Below you'll find maximum zone-centre phonon frequency without LO shift, formation energy and density for 17 crystals that contain tin. These are calculated values. I used the unnamed code with PBEsol.

| crystal | structure | max. phonon at Γ, no LO shift (cm⁻¹) | formation energy (eV/atom) | density (g/cm³) |
|---|---|---|---|---|
| SnSe | rock salt | 38.05 | -0.453 | 6.2 |
| SnPbTe2 | R-3m | 109.88 | -0.331 | 7.5 |
| AgSn3 | I4/mmm | 124.82 | 0.061 | 8.1 |
| Cs2SnI6 | Fm-3m | 157.91 | -1.136 | 4.9 |
| CuSn4 | Ccce | 158.74 | -0.026 | 7.7 |
| Ni3Sn2Sb2 | C2/m | 243.68 | -0.248 | 8.8 |
| MgAg2SnTe4 | I-42m | 246.27 | -0.256 | 5.5 |
| NiCu4Sn | C2 | 254.73 | -0.004 | 9.4 |
| Mg2SnPbS4 | Cmmm | 272.84 | -0.872 | 4.8 |
| Zn2Sn3S5 | I4/mmm | 291.05 | -0.436 | 5.1 |
| CuSnP2 | I-42d | 335.92 | -0.025 | 4.9 |
| PdSnF6 | R-3 | 508.53 | -1.865 | 4.4 |
| BaCe2SnO6 | R3 | 665.21 | -2.801 | 6.3 |
| ZrSnPb2O6 | P4/mmm | 749.49 | -1.962 | 8.6 |
| BaZr2SnO6 | I-42m | 776.80 | -2.905 | 6.3 |
| HfGe2SnO6 | P4/mmm | 819.49 | -1.607 | 6.8 |
| Si2GeSnO8 | C2 | 1069.65 | -2.160 | 3.4 |

If you sort by maximum zone-centre phonon frequency without LO shift, the formation energy mostly drops as you go. A higher maximum zone-centre phonon frequency without LO shift tends to mean a lower formation energy. The trend breaks for NiCu4Sn and SnSe. Their maximum zone-centre phonon frequencies without LO shift are 254.73 cm⁻¹ and 38.05 cm⁻¹, their formation energies -0.004 eV/atom and -0.453 eV/atom. So NiCu4Sn has the higher maximum zone-centre phonon frequency without LO shift but a higher formation energy.

For maximum zone-centre phonon frequency without LO shift, Si2GeSnO8 is at the top with 1069.65 cm⁻¹. SnSe is at the bottom with 38.05 cm⁻¹. I split the table. The 5 crystals that contain oxygen average 816.13 cm⁻¹ in maximum zone-centre phonon frequency without LO shift. The remaining ones average 228.53 cm⁻¹.